# Crystals of space group P3m1 that contain nitrogen and their calculated lattice parameter a, density and effective hole mass

The following table summarises the lattice parameter a, density and effective hole mass of 9 crystals of space group P3m1 that contain nitrogen, each calculated with r2SCAN as implemented in GPAW 26.7.0.

```
crystal   a (Å)  density (g/cm³)  hole mass (mₑ)
ScAlN2    3.298            3.362             3.0
YAlN2     3.467            4.199             1.9
ScAl3N4   3.199            3.318             1.4
LuAl3N4   3.233            5.451             1.0
GaAlN2    3.162            4.670             0.7
YScGaN3   3.242            5.788             0.7
ScAlInN3  3.127            5.873             0.6
InBN2     3.061            6.080             0.4
InB2PN2   3.134            4.876             0.3
```

Looking down the table, one sees that the effective hole mass mostly follows the lattice parameter a: crystals with a larger lattice parameter a usually have a larger effective hole mass. A comparison of YScGaN3 with ScAl3N4 runs against this tendency: YScGaN3 has a larger lattice parameter a (3.242 Å against 3.199 Å), and yet its effective hole mass, 0.7 mₑ, is smaller than the 1.4 mₑ of ScAl3N4. The effective hole mass is largest for ScAlN2 (3.0 mₑ) and smallest for InB2PN2 (0.3 mₑ).